A comparison of density, volume per atom and density of states near the Fermi level across crystals that contain titanium

Calculations with PBE, performed in VASP, provide the density, volume per atom and density of states near the Fermi level of the 8 crystals that contain titanium gathered in the following table. The mean atomic mass is not a result of the calculations but follows directly from the chemical formula.

| crystal | density (g/cm³) | volume per atom (Å³) | DOS within 0.2 eV of the Fermi level (states/eV per atom) | mean atomic mass (u) |
|---|---|---|---|---|
| TiAlB4 (Pmmm) | 3.9 | 8.48 | 0.16 | 20 |
| Ti2Ni2P3F3 (R3) | 3.4 | 17.51 | 0.68 | 36 |
| Ti2MoN3 (I4/mmm) | 6.6 | 9.79 | 0.56 | 39 |
| ZrTi2NiSi4 (Pm) | 5.0 | 14.97 | 0.58 | 45 |
| TiAl2Rh (R-3m) | 5.5 | 15.58 | 0.99 | 51 |
| HfTi2NbN4 (P2/m) | 8.4 | 10.44 | 0.44 | 53 |
| TiTa2C3 (Immm) | 11.3 | 10.90 | 0.31 | 74 |
| TiTaNb2 (P4mm) | 9.6 | 17.86 | 1.66 | 104 |

The volume per atom ranges from 8.48 Å³ for TiAlB4 to 17.86 Å³ for TiTaNb2. Crystals with a higher density of states near the Fermi level tend to have a larger volume per atom as well. An example of an exception is provided by Ti2MoN3 and TiTa2C3. The density of states near the Fermi level is higher for Ti2MoN3 (0.56 states/eV per atom) than for TiTa2C3 (0.31 states/eV per atom), but the volume per atom is smaller for Ti2MoN3, at 9.79 Å³ against 10.90 Å³.